**Films that contain gallium: electron affinity, surface energy, mean nearest-neighbour distance and ionisation energy**

Calculations with r2SCAN in VASP gave the electron affinity, surface energy, mean nearest-neighbour distance and ionisation energy of 8 films that contain gallium shown in the table.

```
crystal,crystal structure,film,electron affinity (eV),surface energy (J/m²),mean nearest-neighbour distance (Å),ionisation energy (eV)
GaIn2Te2Se(11-20),P3m1,8.4 Å,4.62,0.2,2.76,4.676
Ga3Sb2As(100),I-4m2,6.3 Å,4.61,0.6,2.56,4.820
AlGa4Sb5(100),Imm2,6.6 Å,4.61,0.6,2.65,4.870
AlGa2Sb2As(100),Imm2,4.3 Å,4.04,0.5,2.51,5.114
Ga5As3P2(100),Imm2,7.9 Å,3.97,0.8,2.37,5.359
AlGa2N3(100),Cmc2_1,4.7 Å,3.85,2.1,1.85,5.697
Ga3AlN4(010),Cm,6.3 Å,3.64,2.1,1.86,6.063
LiGaSe2(110),I-42d,10.4 Å,3.45,0.5,2.40,6.281
```

- Crystals with a higher ionisation energy tend to have a smaller electron affinity.
- For the 3 entries that contain antimony, the mean electron affinity is 4.42 eV. It is 3.91 eV for all other entries.
- Among the crystals listed, electron affinity is largest for GaIn2Te2Se(11-20) and smallest for LiGaSe2(110), with 4.62 eV and 3.45 eV respectively.